For 8 crystals that contain cobalt, the elastic constant C11, longitudinal speed of sound and maximum atomic spin moment were calculated with PBE using VASP 6.6.1, and the results are collected below.

| crystal | structure | C11 (GPa) | longitudinal speed of sound (km/s) | max. spin moment of an atom (μB) |
|---|---|---|---|---|
| CoH | rock salt | 350 | 6.77 | 1.220 |
| Co3Rh | Cu3Au type | 269 | 5.78 | 1.764 |
| MnCo | CsCl type | 295 | 6.40 | 2.845 |
| FeCo4 | I4/mmm | 369 | 5.99 | 2.575 |
| CoCl2 | I-42d | 12 | 2.30 | 2.464 |
| CoCu2 | I4/mmm | 267 | 5.07 | 1.649 |
| SrCo3O4 | Pm-3m | 183 | 5.48 | 2.578 |
| GaCo | CsCl type | 220 | 5.46 | 0.028 |

- A higher longitudinal speed of sound mostly goes with a higher elastic constant C11, though not in every case.
- The trend does not hold for SrCo3O4 and CoCu2, among others: SrCo3O4 has the higher longitudinal speed of sound of the two (5.48 km/s against 5.07 km/s) but a lower elastic constant C11 (183 GPa against 267 GPa).
- CoCl2 sits at the bottom of the elastic constant C11 range with 12 GPa, and FeCo4 at the top with 369 GPa.